### Table of crystals of space group C2 that contain oxygen with band gaps

We calculated the band gaps of 6 crystals of space group C2 that contain oxygen. The method was r2SCAN+D3(BJ). The calculations ran in VASP 6.6.1. Structure relaxation was done separately, with PBEsol. Note the difference between the columns. The mean atomic mass follows from the formula, not from the calculations.

```
crystal   band gap (eV)  mean atomic mass (u)
CO2                 8.3                 14.67
SiO2                6.4                 20.03
Si2GeO6             5.5                 24.98
KInH2O2             0.5                 31.32
GeO2                4.1                 34.88
InHgH2O2            0.0                 58.24
```

As a rule, a larger band gap goes with a lower mean atomic mass in this table. An exception is GeO2. Its band gap of 4.1 eV is larger than the 0.5 eV of KInH2O2. Its mean atomic mass of 34.88 u is higher than the 31.32 u of KInH2O2.

The largest band gap in the table belongs to CO2, at 8.3 eV. The smallest belongs to InHgH2O2, at 0.0 eV. The series CO2 8.3 eV, SiO2 6.4 eV, GeO2 4.1 eV replaces one element by the next one down the group. Each step lowers the band gap.